Crystals that contain germanium compared by volume per atom, minimum direct gap and density

The table below lists the volume per atom, minimum direct gap and density of 15 crystals that contain germanium, calculated with r2SCAN in the unnamed plane-wave code.

```
crystal              structure  volume per atom (Å³)  minimum direct gap (eV)  density (g/cm³)
CsGeBr3       cubic perovskite                 34.34                     0.75             4.31
GeSe2                   C222_1                 30.81                     1.57             4.14
Sc2Ge2Te4Se                 Cm                 28.46                     1.17             5.35
SiGe13                     R3m                 22.61                     0.47             5.10
Li4Cd2GeSnS8                Pm                 22.07                     2.61             3.29
Si5Ge7                      C2                 21.57                     0.88             4.16
Hf3GeO8                   C2/m                 11.72                     3.03             8.69
SrTi2GeO6               P4/mmm                 11.69                     2.53             5.00
GeSiC2                    P3m1                 11.11                     4.17             4.66
Ti2ZnGeO6                   R3                 11.06                     2.00             4.95
SiGe5N8                    I-4                 10.96                     2.86             5.45
Hf3GeO8                 P4/mmm                 10.41                     0.61             9.79
HfSiGe2O8                 Pmmm                  9.86                     2.22             6.73
HfSiGe2O8                 Cmm2                  9.72                     3.11             6.83
TiGe3O8                   Pmmm                  9.61                     1.83             5.67
```

- Of the crystals in the table, Hf3GeO8 (P4/mmm) has the highest density, 9.79 g/cm³, and Li4Cd2GeSnS8 the lowest, 3.29 g/cm³.
- We can see a general tendency here: where the volume per atom is larger, the density is mostly lower.
- Looking closely, Sc2Ge2Te4Se and GeSiC2 do not fit the pattern. The volume per atom is 28.46 Å³ for Sc2Ge2Te4Se and 11.11 Å³ for GeSiC2, while the density is 5.35 g/cm³ for Sc2Ge2Te4Se and 4.66 g/cm³ for GeSiC2, so the density of Sc2Ge2Te4Se is higher.
- The atoms of Sc2Ge2Te4Se are heavier on average than those of GeSiC2, at 91.6 u against 31.2 u. Because density equals mean atomic mass divided by volume per atom, this is why Sc2Ge2Te4Se is denser even though each of its atoms occupies more room.
- Splitting the table into the 4 crystals that contain hafnium and those that do not, we find mean values of the density of 8.01 g/cm³ and 4.73 g/cm³ respectively.